This table gives calculated band gap, effective electron mass and formation energy of 8 crystals that contain scandium. The calculations were done with PBEsol in VASP 6.6.1.

| crystal | structure | band gap (eV) | electron mass (mₑ) | formation energy (eV/atom) |
|---|---|---|---|---|
| ScTaO4 | Pmn2_1 | 4.060 | 0.87 | -3.1604 |
| ScGa4InN6 | P3m1 | 0.986 | 0.18 | -0.6491 |
| Sc2AlBiO6 | Cm | 1.794 | 1.06 | -2.7878 |
| Sc2AlB3N6 | P31m | 2.266 | 1.22 | -0.8887 |
| Sc2Al2GaSb5 | Cm | 0.690 | 0.70 | -0.1878 |
| Sc2CuAgO4 | P-6m2 | 1.990 | 0.77 | -2.3927 |
| Sc2InN3 | Immm | 1.068 | 0.41 | -1.3037 |
| MgSc2PbO6 | Imm2 | 0.544 | 0.37 | -2.5378 |

In general, the band gap increases with the effective electron mass, though not in every case. Sc2AlBiO6 and ScTaO4 go against this. Sc2AlBiO6 has the larger effective electron mass (1.06 mₑ against 0.87 mₑ), yet its band gap, 1.794 eV, is smaller than that of ScTaO4, 4.060 eV. ScTaO4 and MgSc2PbO6 mark the two ends of the range in band gap, with 4.060 eV and 0.544 eV.

These results do not establish that all of the crystals can be synthesized, and some exist only as calculated structures.